## Point defects in crystals that contain tellurium compared by defect formation energy and density of states near the Fermi level

The table below holds calculated values of defect formation energy and density of states near the Fermi level for 10 point defects in crystals that contain tellurium. All of them come from rev-vdW-DF2 runs in Quantum ESPRESSO.

| crystal | crystal structure | defect | defect formation energy (eV) | DOS within 0.4 eV of the Fermi level (states/eV per atom) |
|---|---|---|---|---|
| Hf2TeSeS2 | Pm | F interstitial, cell of 25 atoms | -2.4 | 0.173 |
| MoTeS | P3m1 | Mo vacancy (site 4 of 4), cell of 35 atoms | 2.6 | 0.269 |
| Pt2TeSeS2 | P3m1 | S-on-Pt antisite (next to 3 S and 3 Se), cell of 24 atoms | 1.8 | 0.275 |
| NbMoTeSe3 | P3m1 | Se vacancy (site 2 of 3), cell of 23 atoms | 2.5 | 0.331 |
| HfWTe2S2 | P-6m2 | S vacancy, cell of 23 atoms | 2.5 | 0.351 |
| NbWTe2S2 | P-6m2 | Te interstitial, cell of 25 atoms | 3.7 | 0.422 |
| PtMoTeSe3 | P3m1 | Te-on-Pt antisite, cell of 24 atoms | 0.6 | 0.441 |
| PtGeSb2Te5 | P3m1 | Sb vacancy (site 2 of 2), cell of 35 atoms | -0.4 | 0.481 |
| PtMoTe4 | P-6m2 | Pt-on-Te antisite (next to 3 Mo), cell of 24 atoms | 2.2 | 0.547 |
| NbWTe2Se2 | P-6m2 | W vacancy, cell of 23 atoms | 2.0 | 0.639 |

The density of states near the Fermi level ranges from 0.173 states/eV per atom for the F interstitial in Hf2TeSeS2 to 0.639 states/eV per atom for the W vacancy in NbWTe2Se2. Knowing the defect formation energy tells us little about the density of states near the Fermi level here. Averaged over the 5 crystals that contain sulfur, the density of states near the Fermi level is 0.298 states/eV per atom. The remaining crystals average 0.488 states/eV per atom. The defect energies are for neutral defects, with atoms exchanged with the pure elements.